Distance to the site's neighbours and change in volume per atom across a set of point defects in crystals that contain silicon

I ran PET-OMat-S calculations in UPET 0.3.1 for 8 point defects in crystals that contain silicon, and the table gives the resulting distance to the site's neighbours and change in volume per atom.

| crystal | crystal structure | defect | mean distance to neighbours (Å) | change in volume (%) |
|---|---|---|---|---|
| Mg4SiGe | P4/mmm | Cu-doped, cell of 24 atoms | 2.71 | -1.9 |
| ThLaPt4Si4 | Cmmm | As-doped, cell of 30 atoms | 2.79 | 2.0 |
| ZrSiO4 | C2 | 25% Ga | 1.86 | 4.5 |
| ZrSiC2 | P3m1 | B-doped, cell of 48 atoms | 2.05 | 0.9 |
| SiGe7 | P-4m2 | In-doped, cell of 32 atoms | 2.59 | 1.6 |
| SiGeO4 | Cc | 25% Al | 1.75 | 4.2 |
| TiNiSi | Pnma | 25% Ga | 2.54 | 1.8 |
| BaSc4Si3 | P4/mmm | 12.5% Mn | 2.98 | -2.8 |

Crystals with a larger change in volume per atom mostly had a smaller distance to the site's neighbours. This did not hold for As-doped ThLaPt4Si4 compared with B-doped ZrSiC2. With a larger change in volume per atom of 2.0 % against 0.9 %, As-doped ThLaPt4Si4 still had a larger distance to the site's neighbours, 2.79 Å against 2.05 Å.